For this report I calculated the mean nearest-neighbour distance, minimum direct gap and density of 6 crystals that contain nitrogen, using PW91 in ABINIT 10.8.3, and the results are gathered in the table below. The mean atomic mass was not calculated but simply worked out from each formula.

| crystal | structure | mean nearest-neighbour distance (Å) | mean atomic mass (u) | minimum direct gap (eV) | density (g/cm³) |
|---|---|---|---|---|---|
| AlIn2N3 | Immm | 2.183 | 50 | 1.0 | 7.145 |
| Al2GaInN4 | P3m1 | 1.948 | 37 | 1.1 | 5.006 |
| YAl2GaN4 | P3m1 | 1.963 | 34 | 2.2 | 4.387 |
| ScAl2GaN4 | P3m1 | 1.943 | 28 | 2.8 | 3.926 |
| Sc2AlN3 | Immm | 2.139 | 26 | 1.6 | 4.166 |
| BN | wurtzite | 1.566 | 12 | 8.3 | 3.459 |

The data suggest that the density tends to decrease as the minimum direct gap increases, even if not every crystal follows this. YAl2GaN4 goes against this. Its minimum direct gap is larger than that of Sc2AlN3 (2.2 eV against 1.6 eV), yet its density is higher (4.387 g/cm³ against 4.166 g/cm³). Looking at the minimum direct gap, the two ends of the range are BN at 8.3 eV and AlIn2N3 at 1.0 eV.